Table of longitudinal speeds of sound for crystals of space group I422

For 9 crystals of space group I422, I computed the longitudinal speeds of sound with UPET at the PET-OMAD-S level, and the results are collected in the following table. The mean atomic mass is fixed by the formula of each crystal and is therefore not a calculated result.

| crystal | longitudinal speed of sound (km/s) | mean atomic mass (u) |
|---|---|---|
| AuRhPb4 | 2.7 | 188.1 |
| InTlAg2I4 | 2.2 | 130.3 |
| HgRhPb4 | 2.6 | 188.7 |
| V10SiPbB4 | 7.3 | 49.2 |
| AuPdPb4 | 2.6 | 188.7 |
| Ta4BC | 5.4 | 124.4 |
| KNaAl2Te4 | 3.0 | 78.3 |
| In4CuAg | 3.2 | 105.1 |
| PtRhPb4 | 2.9 | 187.8 |

- The table shows a general trend of lower mean atomic masses in crystals with higher longitudinal speeds of sound.
- AuRhPb4 does not fit this tendency: its longitudinal speed of sound is higher than that of InTlAg2I4 (2.7 km/s against 2.2 km/s), yet its mean atomic mass is higher (188.1 u against 130.3 u).
- Among these crystals, the longitudinal speed of sound reaches its maximum of 7.3 km/s for V10SiPbB4 and its minimum of 2.2 km/s for InTlAg2I4.